# Films that contain tin: mean nearest-neighbour distance, surface energy and work function

For 8 films that contain tin, the table gives mean nearest-neighbour distance, surface energy and work function as calculated with PBEsol in GPAW.

| crystal | crystal structure | film | mean nearest-neighbour distance (Å) | surface energy (J/m²) | work function (eV) |
|---|---|---|---|---|---|
| SnSe(110) | rock salt | 18.9 Å | 2.86 | 0.426 | 4.2 |
| CuSn4(110) | Ccce | 11.1 Å | 2.66 | 0.570 | 4.2 |
| Sn3Te2Se(11-20) | P-3m1 | 6.6 Å | 2.97 | 0.496 | 4.3 |
| AuPdSn2(11-20) | P-3m1 | 6.2 Å | 2.68 | 0.965 | 4.3 |
| Si2Sn(110) | I4/mmm | 9.4 Å | 2.64 | 0.671 | 4.3 |
| Ni2CuSn(100) | Ama2 | 4.2 Å | 2.49 | 1.373 | 4.7 |
| Pd3Sn(111) | Cu3Au type | 11.5 Å | 2.78 | 1.409 | 4.8 |
| Si2Ge2SnC(010) | Imm2 | 7.7 Å | 2.24 | 1.036 | 5.0 |

The work function mostly rises with the surface energy: a higher surface energy tends to mean a larger work function. One exception is CuSn4(110). Its surface energy is higher than that of Sn3Te2Se(11-20), 0.570 J/m² against 0.496 J/m², but its work function is smaller, 4.2 eV against 4.3 eV.